Crystals of space group Fm-3m that contain nickel and their calculated maximum atomic spin moment and volume per atom

Gathered in the table are 13 crystals of space group Fm-3m that contain nickel, together with their maximum atomic spin moment and volume per atom as calculated with VASP using PBEsol.

```json
[
  {"crystal": "Ni7Cu", "max. spin moment of an atom (μB)": 0.6, "volume per atom (Å³)": 10.48},
  {"crystal": "Ni7Au", "max. spin moment of an atom (μB)": 0.7, "volume per atom (Å³)": 11.28},
  {"crystal": "Ca2NiMoO6", "max. spin moment of an atom (μB)": 1.5, "volume per atom (Å³)": 11.41},
  {"crystal": "Sr2NiMoO6", "max. spin moment of an atom (μB)": 1.6, "volume per atom (Å³)": 11.93},
  {"crystal": "Co7Ni", "max. spin moment of an atom (μB)": 1.6, "volume per atom (Å³)": 10.37},
  {"crystal": "CoNi7", "max. spin moment of an atom (μB)": 1.7, "volume per atom (Å³)": 10.37},
  {"crystal": "ZrNiF6", "max. spin moment of an atom (μB)": 1.7, "volume per atom (Å³)": 15.81},
  {"crystal": "La2CrNiO6", "max. spin moment of an atom (μB)": 2.1, "volume per atom (Å³)": 11.19},
  {"crystal": "Fe3Ni", "max. spin moment of an atom (μB)": 2.6, "volume per atom (Å³)": 11.10},
  {"crystal": "FeNi7", "max. spin moment of an atom (μB)": 2.8, "volume per atom (Å³)": 10.49},
  {"crystal": "La2MnNiS6", "max. spin moment of an atom (μB)": 2.9, "volume per atom (Å³)": 18.42},
  {"crystal": "VFeNi6", "max. spin moment of an atom (μB)": 3.0, "volume per atom (Å³)": 10.73},
  {"crystal": "MnNi6Pt", "max. spin moment of an atom (μB)": 3.4, "volume per atom (Å³)": 11.31}
]
```

Although the volumes per atom of Ni7Au (11.28 Å³) and Fe3Ni (11.10 Å³) are almost equal, their maximum atomic spin moments differ markedly, at 0.7 μB and 2.6 μB. Across the table, the volume per atom and the maximum atomic spin moment appear largely unrelated.